## Calculated maximum gap near the Fermi level and change in volume per atom of point defects in crystals that contain tungsten

Calculations with r2SCAN in VASP supplied the maximum gap near the Fermi level and change in volume per atom shown below for 17 point defects in crystals that contain tungsten.

```json
[
  {"crystal": "BaWO4", "crystal structure": "I4_1/a", "defect": "Mo-doped, cell of 24 atoms", "max. gap near the Fermi level (eV)": 4.616, "change in volume (%)": -0.13},
  {"crystal": "SrWO4", "crystal structure": "I4_1/a", "defect": "Ta-doped, cell of 24 atoms", "max. gap near the Fermi level (eV)": 4.534, "change in volume (%)": -0.04},
  {"crystal": "K2WO4", "crystal structure": "C2/m", "defect": "Ta-doped, cell of 28 atoms", "max. gap near the Fermi level (eV)": 4.398, "change in volume (%)": 1.08},
  {"crystal": "CaWO4", "crystal structure": "I4_1/a", "defect": "Nb-doped, cell of 24 atoms", "max. gap near the Fermi level (eV)": 4.145, "change in volume (%)": -0.38},
  {"crystal": "Mg3WN4", "crystal structure": "Pmn2_1", "defect": "Ta-doped, cell of 32 atoms", "max. gap near the Fermi level (eV)": 3.859, "change in volume (%)": 0.68},
  {"crystal": "ZnWO4", "crystal structure": "P2/c", "defect": "Hf-doped, cell of 24 atoms", "max. gap near the Fermi level (eV)": 3.353, "change in volume (%)": 0.67},
  {"crystal": "MgWO4", "crystal structure": "P2/c", "defect": "Nb-doped, cell of 24 atoms", "max. gap near the Fermi level (eV)": 3.241, "change in volume (%)": 1.39},
  {"crystal": "Ca3WO6", "crystal structure": "P2_1/c", "defect": "4.17% Cl", "max. gap near the Fermi level (eV)": 3.222, "change in volume (%)": 3.09},
  {"crystal": "Li2WSnO6", "crystal structure": "R3", "defect": "Hg-doped, cell of 40 atoms", "max. gap near the Fermi level (eV)": 2.984, "change in volume (%)": 3.86},
  {"crystal": "Lu6WO12", "crystal structure": "R-3", "defect": "8.33% S", "max. gap near the Fermi level (eV)": 2.844, "change in volume (%)": 7.85},
  {"crystal": "WSnO5", "crystal structure": "Pm", "defect": "V-doped, cell of 28 atoms", "max. gap near the Fermi level (eV)": 1.552, "change in volume (%)": -1.08},
  {"crystal": "Zn6WTeN8", "crystal structure": "Pm", "defect": "12.5% C", "max. gap near the Fermi level (eV)": 1.442, "change in volume (%)": 0.93},
  {"crystal": "In6WO12", "crystal structure": "R-3", "defect": "8.33% N", "max. gap near the Fermi level (eV)": 1.359, "change in volume (%)": 1.39},
  {"crystal": "Mn3WO6", "crystal structure": "R-3", "defect": "Ta-doped, cell of 40 atoms", "max. gap near the Fermi level (eV)": 1.083, "change in volume (%)": -0.89},
  {"crystal": "W3MoO12", "crystal structure": "Pmm2", "defect": "Ta-doped, cell of 32 atoms", "max. gap near the Fermi level (eV)": 1.003, "change in volume (%)": 0.94},
  {"crystal": "WO3", "crystal structure": "ReO3 type", "defect": "N-doped, cell of 32 atoms", "max. gap near the Fermi level (eV)": 0.360, "change in volume (%)": 0.60},
  {"crystal": "Sr2NiWO6", "crystal structure": "I4/m", "defect": "16.7% N", "max. gap near the Fermi level (eV)": 0.344, "change in volume (%)": -3.04}
]
```

At one end of the range stands Mo-doped BaWO4, with a maximum gap near the Fermi level of 4.616 eV. At the other stands Sr2NiWO6 with 16.7% N, with 0.344 eV. Within this set, knowing the change in volume per atom of a crystal says little about its maximum gap near the Fermi level.